Films with (001) faces: minimum direct gap and electron affinity

Below are the minimum direct gap and electron affinity of 6 films with (001) faces. All values come from BLYP calculations run in Quantum ESPRESSO. Before these calculations, all structures were relaxed with PBEsol.

| crystal | crystal structure | film | minimum direct gap (eV) | electron affinity (eV) |
|---|---|---|---|---|
| ScInO3(001) | C2/m | 13.1 Å | 2.879 | 3.48 |
| ScAlN2(001) | I4_1/amd | 8.3 Å | 1.489 | 2.08 |
| Sr3Pb2S5(001) | – | 15 Å, Pb at the surface | 1.472 | 2.92 |
| Ta3N5(001) | Cmcm | 15.4 Å | 1.423 | 3.28 |
| Sr3Cd2S5(001) | – | 15 Å, Cd at the surface | 0.912 | 5.38 |
| Sr3Zn2S5(001) | – | 15 Å, Zn at the surface | 0.519 | 6.06 |

Of all the crystals listed, ScInO3(001) has the largest minimum direct gap at 2.879 eV, while Sr3Zn2S5(001) has the smallest at 0.519 eV. The electron affinity and the minimum direct gap mostly move in opposite directions here. A crystal with a larger electron affinity usually has a smaller minimum direct gap. For ScInO3(001) against Sr3Pb2S5(001) it works the other way: the larger electron affinity belongs to ScInO3(001) (3.48 eV against 2.92 eV), but the minimum direct gap of ScInO3(001) is larger (2.879 eV against 1.472 eV).